## Results for crystals that contain scandium: formation energy, density and mean nearest-neighbour distance

We calculated the formation energy, density and mean nearest-neighbour distance of 17 crystals that contain scandium with rev-vdW-DF2 in VASP and give the results in the table. The mean atomic mass is read off the formula, so it does not depend on the calculations.

```
crystal,structure,mean atomic mass (u),formation energy (eV/atom),density (g/cm³),mean nearest-neighbour distance (Å)
ScBN2,Cmm2,20.95,-0.651,2.6,1.60
ScB5N6,P-62m,15.25,-1.058,2.7,1.51
ScAlB2N4,P3m1,18.70,-0.708,3.6,1.72
ScBN2,Pmmn,20.95,-0.989,3.6,1.66
ScGeSbS4,R3m,52.51,-0.932,3.9,2.57
ScTaS6,Pm,52.28,-1.149,4.5,2.30
ScGe2BiS5,R3m,62.17,-0.815,4.6,2.57
Sc2Te2S,Cm,75.43,-1.322,4.8,2.71
Sc2Ge3Se6,R3m,71.06,-0.888,5.0,2.63
ScGa2B3As6,P3m1,55.53,0.058,5.4,2.27
LaScO3,cubic perovskite,46.37,-3.599,5.8,2.19
ScGe2SbTe5,R3m,105.55,-0.389,5.8,2.88
ScGe2SbTe5,P3m1,105.55,-0.413,6.0,2.93
ScGe2BiTe5,R3m,115.24,-0.423,6.3,2.90
ScBiSb2Te6,R3m,126.31,-0.414,6.5,3.02
ScGeBiTe4,R3m,119.57,-0.531,6.5,2.96
ScGeBi3Se7,P3m1,108.11,-0.624,6.7,2.82
```

The mean nearest-neighbour distance is largest for ScBiSb2Te6 (3.02 Å) and smallest for ScB5N6 (1.51 Å). As a tendency, the crystals with the larger mean nearest-neighbour distances are also those with the higher mean atomic masses, with some exceptions. ScAlB2N4 and ScBN2 (Cmm2) go the other way. Although the mean nearest-neighbour distance of ScAlB2N4 is larger (1.72 Å versus 1.60 Å), its mean atomic mass of 18.70 u is lower than the 20.95 u found for ScBN2 (Cmm2).